Band gap, mean nearest-neighbour distance and in-plane Young's modulus in a set of single layers

For 8 single layers we calculated the band gap, mean nearest-neighbour distance and in-plane Young's modulus with PBE, using GPAW, and the results are collected in the following table.

```
crystal   band gap (eV)  mean nearest-neighbour distance (Å)  in-plane Young's modulus (N/m)
ZnS                2.54                                 2.25                           44.41
ZnGa2S4            1.02                                 2.32                          110.43
GaInS3             0.89                                 2.39                           80.89
Re2SeS3            0.00                                 2.42                          101.73
AlGaSe2            2.18                                 2.47                           65.69
Al5GaSe6           2.05                                 2.47                           67.40
Y2Se3              2.10                                 2.81                           69.10
PbSb2Te4           0.78                                 3.10                           72.36
```

The band gap and the in-plane Young's modulus mostly move in opposite directions here. The tendency does not hold everywhere. Compare ZnGa2S4 and PbSb2Te4: the band gap is 1.02 eV for ZnGa2S4 and 0.78 eV for PbSb2Te4, while the in-plane Young's modulus is 110.43 N/m for ZnGa2S4 and 72.36 N/m for PbSb2Te4, so the in-plane Young's modulus of ZnGa2S4 is higher. The in-plane Young's modulus spans from 44.41 N/m for ZnS to 110.43 N/m for ZnGa2S4.